Calculated values of volume per atom and density are tabulated for 11 crystals that contain tin. The method is PBEsol+D3(BJ) and the program VASP 6.6.1. The mean atomic mass needs no calculation beyond the formula itself.

```
crystal	volume per atom (Å³)	density (g/cm³)	mean atomic mass (u)
Cs2SnBr6 (Fm-3m)	32.25	4.94	96.0
SnSe2 (CdI2 type)	23.94	6.40	92.2
SnTe (rock salt)	29.75	6.87	123.2
SnS (rock salt)	22.87	5.47	75.4
SnSe (I4/mmm)	25.82	6.36	98.8
Sn3Se (Cu3Au type)	24.08	7.50	108.8
SnO2 (fluorite)	10.82	7.71	50.2
SnO2 (Pa-3)	11.00	7.58	50.2
SnTe3 (Fm-3m)	25.83	8.06	125.4
SnS2 (P6_3mc)	21.17	4.78	60.9
AlSn (WC type)	23.47	5.15	72.8
```

Crystals with a higher mean atomic mass mostly have a larger volume per atom as well. Compare Sn3Se with Cs2SnBr6: the mean atomic mass is 108.8 u and 96.0 u respectively, so Sn3Se has the higher mean atomic mass, yet its volume per atom is smaller (24.08 Å³ against 32.25 Å³). Of all the entries, Cs2SnBr6 has the largest volume per atom, at 32.25 Å³. The smallest is that of SnO2 (fluorite), at 10.82 Å³.